The table lists the formation energy, maximum atomic spin moment and density of states near the Fermi level of 10 crystals that contain cobalt, calculated with PBE in GPAW 26.7.0. The mean atomic mass is not a calculated result. It follows directly from the formula.

| crystal | structure | mean atomic mass (u) | formation energy (eV/atom) | max. spin moment of an atom (μB) | DOS within 0.2 eV of the Fermi level (states/eV per atom) |
|---|---|---|---|---|---|
| TiAl3Co4 | Im-3m | 46 | -0.57 | 0.28 | 0.52 |
| Hf2CoNi3Si4 | C222 | 70 | -0.74 | 0.59 | 0.52 |
| Co2PBr | R3m | 57 | 0.03 | 1.67 | 0.56 |
| Co2NiCu3 | P4/mmm | 61 | 0.14 | 1.72 | 1.09 |
| Co3Ag3Sn2 | R3m | 92 | 0.27 | 1.74 | 0.85 |
| Co5Cu2Ag | Pm | 66 | 0.24 | 1.74 | 0.99 |
| Co4AgRh | P-6 | 74 | 0.22 | 1.83 | 0.81 |
| FeCo9 | P-6m2 | 59 | 0.02 | 2.38 | 0.94 |
| Fe3CoNiPd | P4mm | 65 | 0.03 | 2.90 | 1.10 |
| MnCoNi3Pt3 | Pmm2 | 109 | -0.14 | 3.53 | 1.08 |

Crystals with a larger maximum atomic spin moment mostly have a higher density of states near the Fermi level as well. Co4AgRh and Co2NiCu3 go against this tendency. Co4AgRh has the larger maximum atomic spin moment (1.83 μB against 1.72 μB), yet its density of states near the Fermi level is lower: 0.81 states/eV per atom against 1.09 states/eV per atom. With a maximum atomic spin moment of 1.72 μB for Co2NiCu3 and 1.74 μB for Co3Ag3Sn2, the two are close, yet their densities of states near the Fermi level differ: 1.09 states/eV per atom against 0.85 states/eV per atom.